The maximum zone-centre phonon frequency without LO shift and minimum optical phonon frequency of 11 crystals that contain silicon are shown below. They were computed with UPET at the PET-OMat-S level.

| crystal | structure | max. phonon at Γ, no LO shift (cm⁻¹) | min. optical phonon at Γ (cm⁻¹) |
|---|---|---|---|
| VCoSi2 | Pmmm | 397.3 | 134 |
| LuSi | Cmcm | 347.5 | 108 |
| Si4GeSnN8 | Pm | 1046.3 | 99 |
| Ti2W2Si3Ge | Pmm2 | 409.8 | 98 |
| Ti3SiN2 | Amm2 | 662.2 | 72 |
| InPt5Si | P4/mmm | 355.2 | 58 |
| InPdSi | I4mm | 236.7 | 49 |
| Na9Si4 | P6_3/mmc | 404.6 | 20 |
| Ti2TaNbSi4 | Pmmm | 384.5 | -31 |
| Cu2SiAsP | P4mm | 230.0 | -33 |
| NiWSi4 | F222 | 416.4 | -123 |

The maximum zone-centre phonon frequency without LO shift does not follow the minimum optical phonon frequency in any clear way here. Si4GeSnN8 and Ti2W2Si3Ge show how the maximum zone-centre phonon frequency without LO shift can differ at a similar minimum optical phonon frequency. The minimum optical phonon frequency is 99 cm⁻¹ and 98 cm⁻¹. The maximum zone-centre phonon frequency without LO shift is 1046.3 cm⁻¹ and 409.8 cm⁻¹. The lowest minimum optical phonon frequency is found for NiWSi4, with -123 cm⁻¹. The highest is found for VCoSi2, with 134 cm⁻¹.

Some frequencies in the table are negative. By convention, these are imaginary frequencies. Their presence shows that the structure is not stable in this form.